# Calculated values of maximum atomic spin moment and density of states near the Fermi level across point defects in crystals that contain palladium

The table below lists the calculated maximum atomic spin moment and density of states near the Fermi level of 6 point defects in crystals that contain palladium. All values were obtained with LDA in FLEUR. Before these calculations, the structures had been relaxed with PBEsol.

| crystal | crystal structure | defect | max. spin moment of an atom (μB) | DOS within 0.4 eV of the Fermi level (states/eV per atom) |
|---|---|---|---|---|
| Co4PdPt3 | Pmmm | 16.7% Al | 1.609 | 1.303 |
| Co2Pd | P-6m2 | 25% Au | 1.881 | 1.111 |
| Fe3CoNiPd | P4mm | 16.7% Al | 2.790 | 0.991 |
| FeCoNiPd | Pmmm | 25% Au | 2.807 | 0.914 |
| FeNiPdPt | Pmmm | 25% Al | 2.879 | 1.035 |
| Mn2NiPdSb2 | R3m | 25% V, +2% biaxial strain in the (0001) plane | 3.668 | 0.528 |

The density of states near the Fermi level and the maximum atomic spin moment largely run against each other, so a higher density of states near the Fermi level mostly comes with a smaller maximum atomic spin moment. Compare FeNiPdPt with 25% Al with Fe3CoNiPd with 16.7% Al. The density of states near the Fermi level is higher for FeNiPdPt with 25% Al (1.035 states/eV per atom against 0.991 states/eV per atom), but the maximum atomic spin moment of FeNiPdPt with 25% Al is larger (2.879 μB against 2.790 μB). Of all the entries, Mn2NiPdSb2 with 25% V reaches the largest maximum atomic spin moment, 3.668 μB, whereas Co4PdPt3 with 16.7% Al shows the smallest, 1.609 μB.